Using Quantum ESPRESSO 7.5 and PBE, I worked out the density of states near the Fermi level and distance to the site's neighbours of 7 point defects in crystals that contain hydrogen. The results are gathered in the table.

| crystal | crystal structure | defect | DOS within 0.4 eV of the Fermi level (states/eV per atom) | mean distance to neighbours (Å) |
|---|---|---|---|---|
| NaLiGaH2 | I4mm | Si-doped, cell of 25 atoms | 0.11 | 1.5984 |
| Zr4H7O | P-43m | Nb-doped, cell of 24 atoms | 0.35 | 2.0351 |
| HfTiH4 | R-3m | 25% Zr | 0.40 | 2.0425 |
| ScH2 | fluorite | 12.5% O | 0.33 | 2.0574 |
| BaGa2H2 | P-3m1 | F-doped, cell of 30 atoms | 0.08 | 2.1365 |
| MoH | P4_2/mmc | 25% F | 0.51 | 2.1701 |
| Sr2AsH | P4/mmm | Te-doped, −1% biaxial strain in the (001) plane, cell of 32 atoms | 0.09 | 3.3955 |

Knowing the density of states near the Fermi level of a crystal in this table does not help much in guessing its distance to the site's neighbours. The largest distance to the site's neighbours in the table belongs to Te-doped Sr2AsH, at 3.3955 Å, and the smallest to Si-doped NaLiGaH2, at 1.5984 Å.